### Calculated density of states at the Fermi level, density of states near the Fermi level and mean nearest-neighbour distance of elemental crystals

These are my SCAN results from VASP 6.6.1 for 6 elemental crystals, listing the density of states at the Fermi level, density of states near the Fermi level and mean nearest-neighbour distance of each.

| crystal | DOS at the Fermi level (states/eV per atom) | DOS within 0.2 eV of the Fermi level (states/eV per atom) | mean nearest-neighbour distance (Å) |
|---|---|---|---|
| Al (hcp) | 0.41 | 0.41 | 2.80 |
| Fe (bcc) | 0.89 | 0.88 | 2.46 |
| W (bcc) | 0.41 | 0.41 | 2.73 |
| Mo (bcc) | 0.53 | 0.55 | 2.73 |
| Al (fcc) | 0.40 | 0.37 | 2.83 |
| Sn (fcc) | 0.51 | 0.49 | 3.40 |

Fe has the highest density of states at the Fermi level in the table at 0.89 states/eV per atom, and Al (fcc) has the lowest density of states at the Fermi level at 0.40 states/eV per atom. The mean density of states at the Fermi level is 0.61 states/eV per atom among the 3 crystals that have the bcc structure, against 0.44 states/eV per atom among those that don't.